The following ionisation energy, surface energy, mean nearest-neighbour distance and electron affinity values were obtained from VASP calculations with PBE. The set comprised 10 films that contain sulfur.

| crystal | crystal structure | film | ionisation energy (eV) | surface energy (J/m²) | mean nearest-neighbour distance (Å) | electron affinity (eV) |
|---|---|---|---|---|---|---|
| CuInS2(110) | I-42d | 3.9 Å | 5.427 | 0.32 | 2.322 | 4.04 |
| Cd2HgSeS2(11-20) | P3m1 | 8.5 Å | 5.779 | 0.24 | 2.535 | 4.58 |
| NaBiS2(100) | Fdd2 | 10.2 Å | 4.912 | 0.48 | 2.686 | 3.87 |
| Zn3SO2(110) | Cmc2_1 | 5.2 Å | 6.269 | 0.52 | 1.993 | 4.28 |
| SbAsTe2S(010) | C2/m | 6.1 Å | 4.749 | 0.28 | 2.563 | 4.62 |
| InAgS2(11-20) | R-3m | 3.8 Å | 6.418 | 0.05 | 2.370 | 3.70 |
| TlBiS2(11-20) | R-3m | 4.2 Å | 4.982 | 0.17 | 2.694 | 3.01 |
| Pb4SeS3(10-10) | R-3m | 6.2 Å | 4.614 | 0.37 | 2.736 | 4.27 |
| PbS(001) | rock salt | 12.1 Å | 4.506 | 0.14 | 2.745 | 3.14 |
| ZnS(11-20) | R3m | 3.8 Å | 6.196 | 0.30 | 2.264 | 3.23 |

A higher ionisation energy mostly went together with a smaller mean nearest-neighbour distance. InAgS2(11-20) and ZnS(11-20) went against this trend. InAgS2(11-20) had the higher ionisation energy of the two (6.418 eV against 6.196 eV), yet its mean nearest-neighbour distance was larger: 2.370 Å against 2.264 Å. Of all entries, InAgS2(11-20) had the highest ionisation energy (6.418 eV) and PbS(001) the lowest (4.506 eV).